### Table of density of states near the Fermi level, substitution energy and change in volume per atom for palladium-doped crystals

This entry gives density of states near the Fermi level, substitution energy and change in volume per atom for 10 palladium-doped crystals. The values come from PBEsol calculations in the unnamed plane-wave code.

| crystal | crystal structure | defect | DOS within 0.4 eV of the Fermi level (states/eV per atom) | substitution energy (eV) | change in volume (%) |
|---|---|---|---|---|---|
| Sr2AlGa3Au4 | C222 | Pd-doped, cell of 30 atoms | 0.456 | -0.16 | -0.47 |
| ZrAg | P4/nmm | Pd-doped, cell of 32 atoms | 0.544 | -1.02 | -0.43 |
| Pt2SiGe | Pm | Pd-doped, cell of 32 atoms | 0.261 | -0.01 | -0.17 |
| VPt3 | I4/mmm | Pd-doped, cell of 32 atoms | 0.929 | 0.07 | -0.14 |
| AlPt3 | Cu3Au type | Pd-doped, cell of 32 atoms | 0.602 | 0.10 | -0.07 |
| NaPt3B | P6/mmm | Pd-doped, cell of 30 atoms | 0.286 | 0.16 | -0.02 |
| SrPt3P | P4/nmm | Pd-doped, cell of 30 atoms | 0.395 | -0.02 | 0.12 |
| GaCuTe2 | R3m | Pd-doped, cell of 28 atoms | 0.243 | -0.05 | 0.56 |
| WSi2 | I4/mmm | Pd-doped, cell of 27 atoms | 0.175 | 1.83 | 0.76 |
| Fe3Ni13 | P-6m2 | Pd-doped, cell of 48 atoms | 1.029 | 0.19 | 0.94 |

A higher substitution energy mostly goes with a larger change in volume per atom in this table. Pd-doped VPt3 goes against this: its substitution energy is higher than that of Pd-doped GaCuTe2 (0.07 eV against -0.05 eV), yet its change in volume per atom is smaller (-0.14 % against 0.56 %). Pd-doped WSi2 has the highest substitution energy in the table, 1.83 eV. Pd-doped ZrAg has the lowest substitution energy, -1.02 eV. The defects are neutral. Their energies are for atoms exchanged with the pure elements.